### Calculated density and elastic constant C12 for crystals that contain tantalum

Listed below are 7 crystals that contain tantalum together with their density and elastic constant C12. The values come from PBEsol calculations performed in VASP 6.6.1.

\begin{tabular}{lrrr}
\hline
crystal & structure & density (g/cm³) & C12 (GPa) \\
\hline
ZrTaAl2 & P4/mmm & 7.747 & 62.7 \\
NaTaO3 & cubic perovskite & 6.791 & 73.7 \\
CsLaTa2O6 & Fm-3m & 9.045 & 112.3 \\
TaRuSb & half-Heusler & 11.683 & 145.3 \\
Ta2Mo3 & I4/mmm & 13.369 & 155.1 \\
Ta2ZnO6 & P4\_2/mnm & 8.414 & 168.8 \\
TaGaRu2 & Heusler & 13.070 & 182.7 \\
\hline
\end{tabular}

There is a general tendency for the density to increase along with the elastic constant C12, with some departures from it. One departure concerns Ta2ZnO6 and TaRuSb. The elastic constant C12 is 168.8 GPa for Ta2ZnO6 and 145.3 GPa for TaRuSb, while the density is 8.414 g/cm³ and 11.683 g/cm³ respectively, so the density of Ta2ZnO6 is lower despite the higher elastic constant C12. The elastic constants C12 range from 62.7 GPa for ZrTaAl2 to 182.7 GPa for TaGaRu2.